# Point defects in crystals that contain phosphorus, computed substitution energy and maximum gap near the Fermi level

The table lists substitution energy and maximum gap near the Fermi level for 10 point defects in crystals that contain phosphorus, calculated with PBE in CP2K.

```
crystal    crystal structure                                                               defect  substitution energy (eV)  max. gap near the Fermi level (eV)
K2PH4N                    Pm                                           Ba-doped, cell of 32 atoms                      -0.1                                 1.8
Li2Zn2AsP                R3m  S-doped, +1.2% biaxial strain in the (0001) plane, cell of 24 atoms                       0.2                                 0.6
CuP2                  P2_1/c                                           Zn-doped, cell of 24 atoms                       0.8                                 0.8
B4PN3                     Cm                                            C-doped, cell of 32 atoms                       1.1                                 0.5
NaSnP                 Cmc2_1  Ge-doped, +1% biaxial strain in the (10-10) plane, cell of 24 atoms                       1.2                                 0.4
Ga5AsP4                  I-4                                           Ge-doped, cell of 40 atoms                       1.4                                 1.2
Al3As2P                I-4m2                                           Sn-doped, cell of 30 atoms                       1.9                                 1.5
Al4SbAsP2                 Pm                                           Sn-doped, cell of 32 atoms                       2.1                                 0.3
Al2AsP                  P3m1                                           Hg-doped, cell of 36 atoms                       2.2                                 1.4
Al5As3P2                 R3m                                           Sn-doped, cell of 30 atoms                       2.5                                 0.6
```

Maximum gap near the Fermi level is largest for Ba-doped K2PH4N, at 1.8 eV, and smallest for Sn-doped Al4SbAsP2, at 0.3 eV. In this set, substitution energy does not follow maximum gap near the Fermi level in any clear way. Neutral defects only. Each energy assumes atoms are exchanged with the pure elements.